Results for crystals of space group P3m1 that contain carbon: elastic constant C33 and longitudinal speed of sound

Calculated elastic constant C33 and longitudinal speed of sound for 16 crystals of space group P3m1 that contain carbon are tabulated here. Method: PET-OMAD-S, program: UPET.

| crystal | C33 (GPa) | longitudinal speed of sound (km/s) |
|---|---|---|
| TiWSi2C4 | 398.32 | 7.1 |
| HfV2SiC4 | 253.77 | 6.7 |
| TaNb5CN5 | 428.32 | 7.0 |
| Ta2Nb2CN | 382.95 | 5.4 |
| TiNb3Si2C6 | 339.92 | 7.5 |
| Ta2NbCN2 | 673.11 | 6.5 |
| Si2Ge3C | 201.19 | 6.0 |
| HfTiNb2C2N2 | 527.98 | 7.0 |
| HfTaWC3 | 464.05 | 6.0 |
| Si7C | 245.02 | 8.4 |
| Ti2WCN2 | 409.31 | 7.1 |
| WGeC2 | 387.52 | 5.6 |
| NbVC | 354.41 | 6.5 |
| HfVWC3 | 478.33 | 6.6 |
| HfNbWC3 | 447.90 | 6.4 |
| Hf2TiC2N | 438.88 | 6.6 |

Knowing the longitudinal speed of sound of a crystal here says little about its elastic constant C33. A similar longitudinal speed of sound does not ensure a similar elastic constant C33: HfV2SiC4 and HfVWC3 have 6.7 km/s and 6.6 km/s, yet 253.77 GPa and 478.33 GPa. Going down the group in HfVWC3 6.6 km/s, HfNbWC3 6.4 km/s, HfTaWC3 6.0 km/s, the longitudinal speed of sound goes down at each step.

Caveat: the calculations say nothing on whether all these crystals can be made, and some are paper crystals only.